Shown below are 7 crystals of space group C2/m that contain fluorine with their minimum optical phonon frequency, maximum zone-centre phonon frequency without LO shift, formation energy and volume per atom. All values were calculated with SevenNet-0 using SevenNet 0.13.0.

| crystal | min. optical phonon at Γ (cm⁻¹) | max. phonon at Γ, no LO shift (cm⁻¹) | formation energy (eV/atom) | volume per atom (Å³) |
|---|---|---|---|---|
| Pb2OF5 | 30.19 | 596.8 | -1.81 | 17.00 |
| InSbOF5 | 29.14 | 649.7 | -2.12 | 15.81 |
| InBiOF5 | -78.48 | 559.7 | -2.01 | 15.48 |
| InAsOF5 | 26.41 | 729.3 | -1.98 | 14.70 |
| As4N3F3 | -324.04 | 683.4 | -0.34 | 13.56 |
| Li2Cu3F6 | -89.99 | 478.5 | -1.75 | 12.15 |
| Ge2OF5 | -70.98 | 744.6 | -2.14 | 12.14 |

As a rule, the crystals with the higher minimum optical phonon frequency are also those whose volume per atom is larger. Ge2OF5 and As4N3F3 go against this tendency. The minimum optical phonon frequency of Ge2OF5 is higher (-70.98 cm⁻¹ against -324.04 cm⁻¹), while its volume per atom is smaller: 12.14 Å³ against 13.56 Å³.

When a phonon frequency in the table is negative, it is in fact imaginary, and the structure cannot be stable in the form shown. Calculations of this kind do not show whether all of these crystals can be made, and some of them exist only on paper.